**Volume per atom and density of states near the Fermi level computed for crystals that contain lanthanum**

Using VASP 6.6.1 at the rev-vdW-DF2 level, we obtain the volume per atom and density of states near the Fermi level for 18 crystals that contain lanthanum. The table below summarizes them. We derive the mean atomic mass from the formula alone, not from the calculations.

| crystal | structure | volume per atom (Å³) | mean atomic mass (u) | DOS within 0.2 eV of the Fermi level (states/eV per atom) |
|---|---|---|---|---|
| LaIn | CsCl type | 30.3 | 126.86 | 0.602 |
| LaPd3 | Cu3Au type | 18.5 | 114.54 | 0.241 |
| LaZn | CsCl type | 26.0 | 102.14 | 1.049 |
| LaNi2Sn2 | I4/mmm | 20.8 | 98.74 | 0.806 |
| LaZn3 | Cu3Au type | 21.9 | 83.76 | 0.994 |
| LaAl3Pt | I4mm | 20.3 | 82.99 | 0.502 |
| LaAl | CsCl type | 27.1 | 82.95 | 0.413 |
| LaNi2As2 | I4/mmm | 17.2 | 81.23 | 0.457 |
| LaAl3Ag | I4mm | 21.0 | 65.55 | 0.280 |
| LaAl3Pd | I4mm | 20.4 | 65.26 | 0.497 |
| LaCu2Si2 | I4/mmm | 17.0 | 64.43 | 0.284 |
| LaNi2Si2 | I4/mmm | 16.2 | 62.49 | 0.796 |
| LaAl3Cu | I4mm | 19.6 | 56.68 | 0.288 |
| LaTiAl4 | P6/mmm | 20.0 | 49.12 | 0.626 |
| LaMnO3 | cubic perovskite | 11.6 | 48.37 | 0.249 |
| La2AlCoO6 | P4/mmm | 10.9 | 45.97 | 0.309 |
| La2AlFeO6 | Pmmm | 11.0 | 45.66 | 0.278 |
| LaB6 | Pm-3m | 10.2 | 29.11 | 0.135 |

The volume per atom spans a range from 10.2 Å³ for LaB6 to 30.3 Å³ for LaIn. The table shows a general tendency for the volume per atom to rise as the mean atomic mass rises. LaPd3 and LaAl3Ag depart from the trend. With a mean atomic mass of 114.54 u, LaPd3 exceeds LaAl3Ag (65.55 u), yet the volume per atom of LaPd3, 18.5 Å³, is smaller than that of LaAl3Ag, 21.0 Å³.